What follows is a table of 10 crystals that contain niobium. The formation energy, mean nearest-neighbour distance and density of states near the Fermi level in it were calculated at the r2SCAN level with the unnamed plane-wave code. Keep in mind that the mean atomic mass comes from the formula, not from the calculations.

```
crystal	structure	mean atomic mass (u)	formation energy (eV/atom)	mean nearest-neighbour distance (Å)	DOS within 0.2 eV of the Fermi level (states/eV per atom)
KLaNb2O6	P4/mmm	46.0	-2.991	2.170	0.288
HfTiNbN3	I4mm	60.2	-1.658	2.141	0.316
Nb3VN4	Pmm2	48.2	-1.267	2.155	0.229
ZrNbCN	I4_1md	52.5	-1.241	2.225	0.305
Nb2CrWN2	P4mm	74.9	-0.840	2.122	0.312
TiNbSi	P-62m	56.3	-0.729	2.579	0.751
NbAlMo	P3m1	71.9	-0.210	2.732	0.454
NbAl2	I4/mmm	49.0	-0.170	2.734	0.609
NbWMo2	F-43m	117.2	-0.070	2.760	0.455
TiTaNb2	Heusler	103.7	0.052	2.846	1.787
```

There is a general tendency for the mean nearest-neighbour distance to be larger when the formation energy is higher, but it is a tendency, not a strict rule. For Nb2CrWN2 and KLaNb2O6, the formation energy is -0.840 eV/atom and -2.991 eV/atom, and the mean nearest-neighbour distance is 2.122 Å and 2.170 Å. Here the crystal with the higher formation energy has the smaller mean nearest-neighbour distance, against the tendency. Of all the entries, Nb2CrWN2 has the smallest mean nearest-neighbour distance (2.122 Å), while TiTaNb2 has the largest (2.846 Å).